## Calculated gap between filled and empty levels, distance to the site's neighbours and maximum atomic spin moment of point defects in crystals that contain oxygen

Below, 9 point defects in crystals that contain oxygen are listed together with their gap between filled and empty levels, distance to the site's neighbours and maximum atomic spin moment. All values were computed in the unnamed code with PBEsol.

```
crystal    crystal structure                                           defect  gap between filled and empty levels (eV)  mean distance to neighbours (Å)  max. spin moment of an atom (μB)
TiO2                I4_1/amd                       Ru-doped, cell of 30 atoms                                      0.16                             1.96                               1.0
MgSiO3                   R-3                       Ga-doped, cell of 40 atoms                                      0.00                             1.96                               0.1
SiO2                  P3_221                       Yb-doped, cell of 27 atoms                                      0.00                             2.05                               1.0
WO3                   P4/ncc                                         12.5% Er                                      0.00                             2.08                               3.1
SrTiO3      cubic perovskite                       Gd-doped, cell of 40 atoms                                      0.00                             2.10                               6.3
GdBi2ClO4             P4/mmm  12.5% Sn, −3% biaxial strain in the (001) plane                                      0.35                             2.10                               6.8
Na2BiSbO4                 C2                        N-doped, cell of 32 atoms                                      0.20                             2.26                               0.3
Al2O3                   R-3c                       Ce-doped, cell of 40 atoms                                      0.22                             2.31                               0.8
SrCaO4                    C2                       La-doped, cell of 54 atoms                                      1.01                             2.46                               0.5
```

A larger gap between filled and empty levels is, for most entries, accompanied by a larger distance to the site's neighbours. The trend does not hold for Ru-doped TiO2 and WO3 with 12.5% Er. Although the gap between filled and empty levels of Ru-doped TiO2, 0.16 eV, is larger than that of WO3 with 12.5% Er, 0.00 eV, the distance to the site's neighbours of Ru-doped TiO2 (1.96 Å) is smaller than that of WO3 with 12.5% Er (2.08 Å).